Computed density of states near the Fermi level, work function and net spin moment per atom of selected films that contain iron

The table below gives the density of states near the Fermi level, work function and net spin moment per atom of 11 films that contain iron, all calculated with BLYP in SIESTA 5.4.2. The geometries were taken from an earlier relaxation with PBEsol.

```
crystal         crystal structure   film  DOS within 0.2 eV of the Fermi level (states/eV per atom)  work function (eV)  net moment per atom (μB)
TiFeSb(110)          half-Heusler  4.2 Å                                                      0.784                3.45                       0.3
MnFe6(100)                   C2/m  8.7 Å                                                      1.108                3.65                       2.2
V2MnFe(110)                P4/mmm  8.0 Å                                                      0.879                3.93                       0.1
AlFe2Co(110)               P4/mmm  3.9 Å                                                      0.924                3.95                       1.6
FeNiPd(010)                  Imm2  7.0 Å                                                      1.114                4.02                       1.3
MnFe3NiPt(110)               P4mm  3.6 Å                                                      1.134                4.08                       2.3
FePd(110)                  P4/mmm  3.8 Å                                                      0.983                4.11                       1.7
FeCo2NiB2(110)               Fmm2  7.2 Å                                                      0.900                4.13                       0.8
Fe3Si(110)                  Fm-3m  3.9 Å                                                      1.080                4.16                       1.6
FeCoPt2(110)                 Pmmm  6.5 Å                                                      1.005                4.61                       1.4
FeNi2Pt(110)                 Imma  4.2 Å                                                      1.056                4.71                       1.2
```

Crystals with a higher density of states near the Fermi level tend to have a larger net spin moment per atom as well, although the relation is not strict. The tendency does not hold for FeNiPd(010) and FePd(110). With a density of states near the Fermi level of 1.114 states/eV per atom, FeNiPd(010) exceeds FePd(110) (0.983 states/eV per atom), while its net spin moment per atom of 1.3 μB is smaller than the 1.7 μB of FePd(110). Of the crystals listed, MnFe3NiPt(110) has the largest net spin moment per atom, at 2.3 μB, and V2MnFe(110) the smallest, at 0.1 μB.